We calculated the density of states near the Fermi level, substitution energy, distance to the site's neighbours and change in volume per atom of 9 point defects in crystals that contain nickel with HSE06. The runs were done in the unnamed plane-wave code. The table below collects the results.

```
crystal    crystal structure                      defect  DOS within 0.4 eV of the Fermi level (states/eV per atom)  substitution energy (eV)  mean distance to neighbours (Å)  change in volume (%)
In2Ni3Se2               R-3m   N-doped, cell of 28 atoms                                                      0.285                       1.9                            1.840                 −2.89
InNi3Sn2              P6/mmm  Mg-doped, cell of 36 atoms                                                      0.282                       0.0                            2.653                 −0.27
ZrNi2Si2              I4/mmm  Hf-doped, cell of 25 atoms                                                      0.386                       0.4                            2.965                 −0.21
Al3Ni2                 P-3m1  Fe-doped, cell of 45 atoms                                                      0.246                       2.6                            2.501                 −0.02
Ta2Ni3                P4/nmm  Nb-doped, cell of 40 atoms                                                      0.333                       0.3                            2.578                  0.01
AlGa8Ni6                 R-3  Zn-doped, cell of 30 atoms                                                      0.219                       0.5                            2.452                  0.06
SrNi2Ge             P6_3/mmc  Cu-doped, cell of 32 atoms                                                      0.415                       0.3                            2.471                  0.68
V3Ni                   Pm-3n  Ti-doped, cell of 32 atoms                                                      0.767                      −0.1                            2.714                  0.72
Ti5Ni4P4                I4/m  Pt-doped, cell of 26 atoms                                                      0.450                       0.1                            2.621                  1.95
```

Crystals with a higher density of states near the Fermi level tend to have a lower substitution energy. The trend is not strict. Hf-doped ZrNi2Si2 and Mg-doped InNi3Sn2 run against this trend. Hf-doped ZrNi2Si2 has the higher density of states near the Fermi level (0.386 states/eV per atom against 0.282 states/eV per atom). Yet its substitution energy is higher (0.4 eV against 0.0 eV). A similar density of states near the Fermi level does not imply a similar substitution energy here. N-doped In2Ni3Se2 and Mg-doped InNi3Sn2 have densities of states near the Fermi level of 0.285 states/eV per atom and 0.282 states/eV per atom but substitution energies of 1.9 eV and 0.0 eV. All defects are neutral, and their energies are given for exchange of atoms with the pure elements.